**Table of minimum direct gaps for crystals with the half-Heusler structure**

The following values of minimum direct gaps were obtained from G0W0@LDA calculations in ABINIT 10.8.3 for 11 crystals with the half-Heusler structure. The crystal structures had been relaxed with PBEsol before these calculations. The mean atomic masses are obtained from the formulas, not from the calculations.

```
crystal  mean atomic mass (u)  minimum direct gap (eV)
TiNF                     27.0                    3.409
BaICl                    99.9                    6.516
ZrNiSn                   89.5                    1.373
YPtSb                   135.2                    0.698
HfNiSn                  118.6                    1.628
LiZnAs                   49.1                    1.220
ZrNF                     41.4                    5.206
HfNF                     70.5                    5.665
LiZnN                    28.8                    1.686
HfNiGe                  103.3                    1.739
BaIBr                   114.7                    5.942
```

The minimum direct gap is largest for BaICl, at 6.516 eV, and smallest for YPtSb, at 0.698 eV. Knowing the mean atomic mass of a crystal in this table gives no clear indication of its minimum direct gap. The mean minimum direct gap is 1.580 eV for the 3 crystals that contain nickel and 3.793 eV for the others. The series TiNF 3.409 eV, ZrNF 5.206 eV, HfNF 5.665 eV exchanges one element for the next heavier member of its group. At each step, the minimum direct gap becomes larger.